The table lists the minimum direct gap and effective electron mass of 8 crystals that contain phosphorus, calculated with TPSS in VASP. The crystal structures had been relaxed with r2SCAN beforehand. Mean atomic masses are obtained from the formulas, independently of any calculation.

```
crystal      structure  minimum direct gap (eV)  electron mass (mₑ)  mean atomic mass (u)
KNiPS4        P4_2/mnm                     1.04                 1.1                 36.71
Li14P2N6O3         P-3                     4.13                 0.6                 11.65
MgSiP2O8          Amm2                     3.94                 0.5                 20.19
Y2MgP2Br2          R3m                     1.39                 0.4                 60.55
Sc3Al3Ga2P8       Cmm2                     0.97                 0.4                 37.69
K4ZnP2          C222_1                     1.37                 0.3                 40.53
Y2CdP2Br2          R3m                     0.60                 0.2                 73.14
Ga5As4P            R3m                     0.81                 0.1                 67.93
```

The mean atomic mass tends to fall as the effective electron mass rises. An exception: KNiPS4, with a larger effective electron mass than Li14P2N6O3 (1.1 mₑ against 0.6 mₑ), has a mean atomic mass of 36.71 u, which is higher than the 11.65 u of Li14P2N6O3. The largest effective electron mass belongs to KNiPS4 (1.1 mₑ), the smallest effective electron mass to Ga5As4P (0.1 mₑ).